**Electron affinity and ionisation energy across sheets that contain sulfur**

This page collects the calculated electron affinity and ionisation energy of 8 sheets that contain sulfur, obtained with LDA in GPAW. Before these calculations, the crystal structures had been relaxed with r2SCAN+D3(BJ).

```
crystal,form,electron affinity (eV),ionisation energy (eV)
SiS,2 layers,5.0,5.005
Bi2S3,single layer,5.6,6.568
ZrS3,2 layers,5.2,6.129
ZrSnS4,2 layers,6.7,6.725
MoS2,single layer,4.6,6.159
HfS3,single layer,5.1,6.059
Hf2SnS6,single layer,5.8,6.737
Hf2Se3S,2 layers,5.4,5.863
```

ZrSnS4 has the largest electron affinity in the table, 6.7 eV, and MoS2 the smallest electron affinity, 4.6 eV. A larger electron affinity tends to go with a higher ionisation energy. Hf2Se3S goes against this: its electron affinity is larger than that of MoS2 (5.4 eV against 4.6 eV), yet its ionisation energy is lower (5.863 eV against 6.159 eV).